Listed here are 10 crystals of space group R-3 with their transverse speed of sound and elastic constant C13, calculated with PET-MAD-S 1.6 in UPET.

```
crystal,transverse speed of sound (km/s),C13 (GPa)
LiBiF6,2.0,12.8
TiZnBr6,1.8,18.2
CaPdBr6,1.7,21.4
TiZnCl6,2.6,22.1
PdSnH6,2.0,24.9
Li2MoGeSe6,1.9,37.1
Li2MoGeS6,2.9,42.7
MgGeO3,4.6,80.1
Zr3CN,4.0,99.2
HfCu2WO6,2.9,167.3
```

Of all entries, HfCu2WO6 has the highest elastic constant C13 (167.3 GPa). LiBiF6 has the lowest (12.8 GPa). The elastic constant C13 and the transverse speed of sound tend to rise together. The tendency does not hold for CaPdBr6 and LiBiF6. Although the elastic constant C13 of CaPdBr6 is higher (21.4 GPa against 12.8 GPa), its transverse speed of sound is lower (1.7 km/s against 2.0 km/s).